Listed below are the change in volume per atom and distance to the site's neighbours of 11 point defects in crystals that contain oxygen. The numbers come from calculations with r2SCAN as the method and the unnamed code as the code.

```
crystal,crystal structure,defect,change in volume (%),mean distance to neighbours (Å)
Cu2O,Pn-3m,6.25% Ge,2.004,2.145
GeO2,P3_121,2.08% Se,2.662,2.278
SrHfO3,I4/mcm,12.5% Ta,-0.539,2.024
BiFeO3,R3c,"Re-doped, cell of 40 atoms",0.916,2.006
BiSeO,I4/mmm,"N-doped, cell of 30 atoms",1.138,2.286
MgZnO2,P3m1,"In-doped, cell of 36 atoms",2.528,2.094
Ta2O5,Cmmm,"Ge-doped, cell of 28 atoms",3.251,1.899
MgAl2O4,spinel,3.12% Se,2.797,2.359
Ta2NiO6,P4_2/mnm,25% Cr,-0.142,2.028
SiO2,rutile,12.5% Se,5.965,1.962
TiNiO3,R-3,25% Fe,0.782,2.087
```

No crystal here exceeds MgAl2O4 with 3.12% Se in distance to the site's neighbours, which reaches 2.359 Å, and none falls below Ge-doped Ta2O5, which comes to 1.899 Å. In these data the change in volume per atom does not follow the distance to the site's neighbours in any evident way.